# Results for crystals of space group Pmmm that contain platinum, shear modulus, lattice parameter a and transverse speed of sound

Calculated shear modulus, lattice parameter a and transverse speed of sound are given for 21 crystals of space group Pmmm that contain platinum. The calculations were done with MACE-MPA-0 in MACE 0.3.16.

| crystal | shear modulus (GPa) | a (Å) | transverse speed of sound (km/s) |
|---|---|---|---|
| Hf2GaPt | 47 | 3.0415 | 1.819 |
| Mn2PdPt | 51 | 2.9698 | 2.119 |
| Mn2GaPt | 63 | 2.8049 | 2.415 |
| NbAlCoPt | 69 | 3.6532 | 2.530 |
| MnFePt2 | 71 | 2.8233 | 2.220 |
| MnFePdPt | 72 | 3.5833 | 2.457 |
| MnNiPdPt | 73 | 3.6686 | 2.434 |
| FeCo2Pt | 74 | 2.6491 | 2.460 |
| Fe2NiPt | 78 | 2.6768 | 2.580 |
| MnCo3Pd2Pt2 | 81 | 3.7647 | 2.526 |
| CoCuPt2 | 83 | 2.7356 | 2.309 |
| Fe3Ni5PdPt3 | 88 | 3.7577 | 2.672 |
| Fe2Ni2PdPt3 | 88 | 3.8667 | 2.512 |
| MnFe2Ni2Pt3 | 89 | 3.7962 | 2.585 |
| Fe3Ni5Pt4 | 92 | 3.6910 | 2.634 |
| FePdPt2 | 92 | 3.9092 | 2.450 |
| FeCoPt2 | 95 | 2.7276 | 2.509 |
| Fe3Co4Pt5 | 98 | 3.7138 | 2.627 |
| Fe3Ni8Pt | 102 | 3.6153 | 3.217 |
| CoNiPtRu | 118 | 3.6065 | 2.989 |
| NiPtRu2 | 123 | 2.6919 | 2.979 |

In most cases, a higher transverse speed of sound goes with a higher shear modulus. Exceptions may occur. Against this tendency, the shear modulus of NbAlCoPt (69 GPa) is lower than that of CoCuPt2 (83 GPa), although NbAlCoPt has a higher transverse speed of sound (2.530 km/s against 2.309 km/s). The same kind of deviation is also seen when Fe2NiPt is compared with FePdPt2. A higher transverse speed of sound is computed for Fe2NiPt (2.580 km/s against 2.450 km/s). Even so, a lower shear modulus is computed for Fe2NiPt (78 GPa) than for FePdPt2 (92 GPa). The shear modulus ranges from 47 GPa for Hf2GaPt to 123 GPa for NiPtRu2. Of these crystals, 9 contain nickel. Their mean shear modulus is 95 GPa. For the others, it is 75 GPa.